The table lists the work function and density of states near the Fermi level of 7 films with (110) faces, calculated with PW91 in VASP 6.6.1. All calculations used structures previously relaxed with PBE.

```
crystal      crystal structure    film  work function (eV)  DOS within 0.2 eV of the Fermi level (states/eV per atom)
TiSi2(110)                Cmcm  10.3 Å                3.40                                                        0.5
Mo(110)                    bcc  11.2 Å                4.53                                                        0.8
LiInO(110)              P4/mmm  10.7 Å                4.09                                                        0.2
AlNi(110)            CsCl type   8.2 Å                4.80                                                        0.5
CoN(110)           zinc blende   9.0 Å                5.13                                                        0.6
ZrTaC2(110)             P4/mmm   6.9 Å                3.35                                                        0.3
AgSe(110)          zinc blende  19.0 Å                5.83                                                        0.9
```

A higher density of states near the Fermi level was, as a rule, accompanied by a larger work function. The comparison of TiSi2(110) with LiInO(110) ran counter to this: a density of states near the Fermi level of 0.5 states/eV per atom against 0.2 states/eV per atom came with a work function of 3.40 eV against 4.09 eV, so the work function of TiSi2(110) was smaller. The work function ranged from 3.35 eV for ZrTaC2(110) to 5.83 eV for AgSe(110).